The following table gives calculated change in volume per atom, distance to the site's neighbours and maximum gap near the Fermi level for 10 point defects in crystals that contain zinc. The calculations used PW91 as implemented in SIESTA 5.4.2.

| crystal | crystal structure | defect | change in volume (%) | mean distance to neighbours (Å) | max. gap near the Fermi level (eV) |
|---|---|---|---|---|---|
| RbZnF3 | cubic perovskite | Al-doped, cell of 40 atoms | 1.6 | 1.8720 | 3.82 |
| ZnS | Imm2 | 25% P, +0.75% biaxial strain in the (110) plane | 0.4 | 2.3273 | 2.19 |
| Zn2SiO4 | I-42d | In-doped, cell of 28 atoms | 5.3 | 2.0707 | 2.13 |
| Zn8SeS7 | Pm | 6.25% Al | 1.6 | 2.3446 | 1.74 |
| CdZnS2 | P3m1 | Mg-doped, cell of 36 atoms | 1.0 | 2.5003 | 1.57 |
| Zn2SeS | Pmn2_1 | 12.5% As | 1.0 | 2.4324 | 1.29 |
| MgZn2Cd3S6 | P3m1 | Ag-doped, cell of 36 atoms | -0.5 | 2.4980 | 1.28 |
| Li2ZnCdP2 | R3m | 14.3% Bi | 2.5 | 3.0040 | 0.98 |
| Zn2HgS3 | P6_3mc | Al-doped, cell of 36 atoms | -0.5 | 2.3087 | 0.59 |
| ZnPbO2 | P4/nmm | 25% Al, +2% biaxial strain in the (001) plane | 0.5 | 1.9180 | 0.45 |

The distance to the site's neighbours is largest for Li2ZnCdP2 with 14.3% Bi, with 3.0040 Å, and smallest for Al-doped RbZnF3, with 1.8720 Å. The distance to the site's neighbours does not follow the maximum gap near the Fermi level in any evident manner here. A mean distance to the site's neighbours of 2.6674 Å applies to the 3 crystals that contain cadmium, while the rest average 2.1820 Å.